**Calculated maximum zone-centre phonon frequency without LO shift, lattice parameter a and lattice parameter b for crystals of space group Fmm2 that contain sulfur**

We calculated the maximum zone-centre phonon frequency without LO shift, lattice parameter a and lattice parameter b of 6 crystals of space group Fmm2 that contain sulfur with PET-MAD-S 1.6, using UPET, and the results are collected in the table. The mean atomic mass is not a calculated result. It follows directly from the formula.

| crystal | max. phonon at Γ, no LO shift (cm⁻¹) | a (Å) | b (Å) | mean atomic mass (u) |
|---|---|---|---|---|
| TiZnCu2Se2S2 | 390.10 | 7.71 | 7.75 | 57.8 |
| ZnCu2PbSe2S2 | 285.73 | 7.91 | 7.93 | 77.7 |
| Au2HgSnTe2S2 | 287.29 | 8.40 | 8.79 | 129.1 |
| Ag2HgSnTe2S2 | 284.80 | 8.41 | 8.86 | 106.8 |
| Na2HgSnTe2S2 | 311.21 | 8.40 | 9.02 | 85.6 |
| K2HgSnTe2S2 | 315.32 | 8.43 | 9.08 | 89.6 |

The lattice parameter b spans from 7.75 Å for TiZnCu2Se2S2 up to 9.08 Å for K2HgSnTe2S2. The lattice parameter b and the lattice parameter a tend to move together. A larger lattice parameter b usually comes with a larger lattice parameter a, but not in every case. One exception is Na2HgSnTe2S2 compared with Ag2HgSnTe2S2. Although the lattice parameter b of Na2HgSnTe2S2 is larger, at 9.02 Å against 8.86 Å, its lattice parameter a of 8.40 Å is smaller than the 8.41 Å of Ag2HgSnTe2S2.